The table lists maximum atomic spin moment and gap between filled and empty levels for 12 point defects in crystals that contain oxygen, calculated with LDA in CP2K. Before these calculations, the structures were relaxed with r2SCAN.

| crystal | crystal structure | defect | max. spin moment of an atom (μB) | gap between filled and empty levels (eV) |
|---|---|---|---|---|
| ZrO2 | P2_1/c | Mo-doped, cell of 24 atoms | 0.000 | 0.00 |
| Na2Sb4O11 | R-3c | Na vacancy, cell of 33 atoms | 0.144 | 0.00 |
| ZnO | rock salt | P-doped, cell of 54 atoms | 0.359 | 0.00 |
| PbO2 | Pbcn | Ga-doped, cell of 24 atoms | 0.493 | 0.00 |
| NaNO2 | Imm2 | F-doped, cell of 32 atoms | 0.707 | 0.70 |
| LaAlO3 | R-3c | 12.5% Ni | 0.737 | 0.00 |
| AlInO3 | R32 | N-doped, cell of 40 atoms | 0.739 | 0.47 |
| KLaTi2O6 | P4/mmm | 16.7% N | 0.779 | 0.00 |
| MgV2O6 | Amm2 | N-doped, cell of 36 atoms | 0.796 | 0.02 |
| BiVO4 | I4_1/a | 12.5% Cl | 1.002 | 0.29 |
| GeSnO4 | Cmmm | V-doped, cell of 24 atoms | 1.111 | 0.48 |
| Mg2As2O7 | C2/m | O interstitial, cell of 34 atoms | 1.274 | 1.23 |

Of all entries, the O interstitial in Mg2As2O7 has the largest maximum atomic spin moment (1.274 μB) and Mo-doped ZrO2 the smallest maximum atomic spin moment (0.000 μB). In most pairs, the crystal with the larger gap between filled and empty levels also has the larger maximum atomic spin moment. F-doped NaNO2 and N-doped MgV2O6 go against this. The gap between filled and empty levels is 0.70 eV for F-doped NaNO2 and 0.02 eV for N-doped MgV2O6, while the maximum atomic spin moment is 0.707 μB for F-doped NaNO2 and 0.796 μB for N-doped MgV2O6, so F-doped NaNO2 has the smaller maximum atomic spin moment despite its larger gap between filled and empty levels.